Calculations with r2SCAN in VASP 6.6.1 gave the density, band gap and mean nearest-neighbour distance of 20 crystals that contain caesium, which are collected in the table below.

| crystal | density (g/cm³) | band gap (eV) | mean nearest-neighbour distance (Å) |
|---|---|---|---|
| CsCSN (Pnma) | 3.0 | 4.775 | 1.79 |
| CsKH2F4 (I422) | 3.2 | 7.292 | 1.59 |
| Cs3K (Fm-3m) | 1.7 | 0.000 | 5.19 |
| Cs3As (Fm-3m) | 4.5 | 1.219 | 3.84 |
| Cs5Sr2Bi3 (I4/mmm) | 4.7 | 0.284 | 3.80 |
| Cs2KCrF6 (Fm-3m) | 4.3 | 3.563 | 2.24 |
| CsAlSiO4 (P6_3) | 3.7 | 5.410 | 1.86 |
| CsRb3Au4 (P4/mmm) | 6.8 | 0.594 | 3.57 |
| CsCdI2Br (P4/mmm) | 4.8 | 0.421 | 3.13 |
| Cs2Sn2BrCl5 (I4/mmm) | 3.6 | 0.829 | 3.02 |
| CsAgCl2 (P4/nmm) | 4.1 | 2.797 | 2.80 |
| CsNa2CuS2 (P4mm) | 3.0 | 0.843 | 2.58 |
| CsCoCl3 (P6_3/mmc) | 3.6 | 0.694 | 2.68 |
| Cs2AgPCl6 (Fm-3m) | 3.8 | 1.117 | 2.71 |
| CsMnI3 (P6_3/mmc) | 4.6 | 2.814 | 3.16 |
| CsPbF3 (R3c) | 6.0 | 3.983 | 2.49 |
| Cs2TiCl6 (Fm-3m) | 3.2 | 2.588 | 2.64 |
| Cs3KF4 (Pm-3m) | 4.2 | 5.856 | 2.95 |
| Cs2WBr6 (Fm-3m) | 4.9 | 0.000 | 2.82 |
| CsNiF3 (cubic perovskite) | 5.7 | 2.984 | 2.26 |

On the whole, where the mean nearest-neighbour distance was larger, the band gap was smaller. One exception was Cs3As, whose mean nearest-neighbour distance of 3.84 Å was larger than the 2.82 Å of Cs2WBr6, while its band gap, 1.219 eV, was larger than that of Cs2WBr6, 0.000 eV. Of the crystals in the table, Cs3K had the largest mean nearest-neighbour distance, at 5.19 Å, and CsKH2F4 the smallest, at 1.59 Å.